## Calculated values of formation energy and mean nearest-neighbour distance for crystals that contain aluminium

Using Quantum ESPRESSO 7.5, we computed the formation energy and mean nearest-neighbour distance of 9 crystals that contain aluminium at the PBEsol level. The results are listed in the table. The mean atomic mass is included for reference and is fixed by the formula, independent of the calculations. These results do not indicate whether each crystal can be prepared, and some of the structures exist only on paper.

| crystal | structure | formation energy (eV/atom) | mean atomic mass (u) | mean nearest-neighbour distance (Å) |
|---|---|---|---|---|
| Y2AlGaO6 | Cm | −2.9397 | 37.1 | 1.9873 |
| AlCu2BC2 | P-6m2 | 0.8181 | 31.5 | 1.9985 |
| Al2Cu2Ag | R3m | −0.0606 | 57.8 | 2.5894 |
| Nb5Al2C3 | R-3m | −0.6230 | 55.5 | 2.3078 |
| Al2GaIn2N5 | C2 | −0.7019 | 42.3 | 1.9510 |
| Al5SbAs4 | I-4m2 | −0.3543 | 55.6 | 2.4876 |
| AlGa3Sb2P2 | P3m1 | −0.2227 | 67.7 | 2.4540 |
| TiAl2CoNi2 | Amm2 | −0.4547 | 46.4 | 2.4167 |
| Al2SiO5 | C2/c | −2.9708 | 20.3 | 1.7852 |

The formation energy ranges from −2.9708 eV/atom for Al2SiO5 to 0.8181 eV/atom for AlCu2BC2. A higher formation energy is, for most of the crystals, accompanied by a larger mean nearest-neighbour distance. Comparing AlCu2BC2 and Al5SbAs4 shows a deviation from this behaviour, since AlCu2BC2 combines a higher formation energy (0.8181 eV/atom against −0.3543 eV/atom) with a mean nearest-neighbour distance that is smaller (1.9985 Å against 2.4876 Å).